What follows is a table of mean nearest-neighbour distance and band gap for 9 crystals of space group P-42m, computed with LDA in SIESTA. Unlike the other columns, the mean atomic mass is simply worked out from the formula and is not a computed result.

| crystal | mean atomic mass (u) | mean nearest-neighbour distance (Å) | band gap (eV) |
|---|---|---|---|
| Ti4H5 | 21.83 | 1.850 | 0.0 |
| Zr4H5 | 41.10 | 2.026 | 0.0 |
| ZrHf3O8 | 62.89 | 2.052 | 4.2 |
| Zr3HfO8 | 48.35 | 2.060 | 4.0 |
| Si6SnC | 37.40 | 2.148 | 0.0 |
| Ba3CaZr4O12 | 50.45 | 2.194 | 3.4 |
| Mg4Te2SeS | 57.93 | 2.566 | 1.9 |
| Li2AuAsTe4 | 99.52 | 2.646 | 0.0 |
| Ca4SiI2Br2 | 66.89 | 2.931 | 0.3 |

Ca4SiI2Br2 has the largest mean nearest-neighbour distance in the table, at 2.931 Å. The smallest mean nearest-neighbour distance belongs to Ti4H5, at 1.850 Å. On the whole, the mean nearest-neighbour distance goes up with the mean atomic mass: where the mean atomic mass is higher, the mean nearest-neighbour distance is mostly larger too. An example that does not fit is ZrHf3O8, whose mean atomic mass of 62.89 u is higher than the 37.40 u of Si6SnC, while its mean nearest-neighbour distance, at 2.052 Å, is smaller than the 2.148 Å of Si6SnC.